Calculated mean nearest-neighbour distance, net spin moment per atom, density and density of states near the Fermi level of crystals that contain nickel

All mean nearest-neighbour distance, net spin moment per atom, density and density of states near the Fermi level values in the following table come from optB88-vdW calculations in VASP. The table covers 16 crystals that contain nickel.

```
crystal             mean nearest-neighbour distance (Å)  net moment per atom (μB)  density (g/cm³)  DOS within 0.2 eV of the Fermi level (states/eV per atom)
NiPdPt2 (Pmmm)                                     2.69                      0.36             15.9                                                        1.6
CoNiPt2 (Pmmm)                                     2.65                      0.80             15.7                                                        1.2
FeNiPt2 (Pmmm)                                     2.66                      1.04             15.3                                                        1.1
NiCu2Pt (R3m)                                      2.55                      0.09             12.3                                                        0.9
Fe2NiPt (P2/m)                                     2.59                      1.58             11.9                                                        0.9
Ni6PdPt (P4/mmm)                                   2.58                      0.59             11.2                                                        1.7
FeNi6Pt (P4/mmm)                                   2.50                      0.85             10.8                                                        1.3
MnNi6Pt (P4/mmm)                                   2.52                      0.84             10.7                                                        1.6
FeCo4Ni (P3m1)                                     2.46                      1.56              8.9                                                        1.0
ZnNi3 (Cu3Au type)                                 2.53                      0.31              8.8                                                        1.0
FeNi3 (Cu3Au type)                                 2.50                      1.16              8.7                                                        0.8
FeNi (WC type)                                     2.50                      1.55              8.5                                                        1.0
Fe2CoNi (P4/mmm)                                   2.49                      1.81              8.5                                                        1.1
Mn3AlNi4 (Im-3m)                                   2.51                      1.61              7.3                                                        0.8
Al2CoNi (Heusler)                                  2.49                      0.15              6.0                                                        0.6
SrNiO2 (P4/mmm)                                    2.09                      0.12              5.7                                                        0.6
```

Sorting the table by net spin moment per atom does not bring the density values into any recognizable order. A mean net spin moment per atom of 1.36 μB holds for the 7 crystals that contain iron, and one of 0.54 μB for all others.

The largest net spin moment per atom in the table belongs to Fe2CoNi (1.81 μB), the smallest to NiCu2Pt (0.09 μB). A similar net spin moment per atom does not guarantee a similar density. For Fe2NiPt I get 1.58 μB and 11.9 g/cm³, for Mn3AlNi4 1.61 μB and 7.3 g/cm³.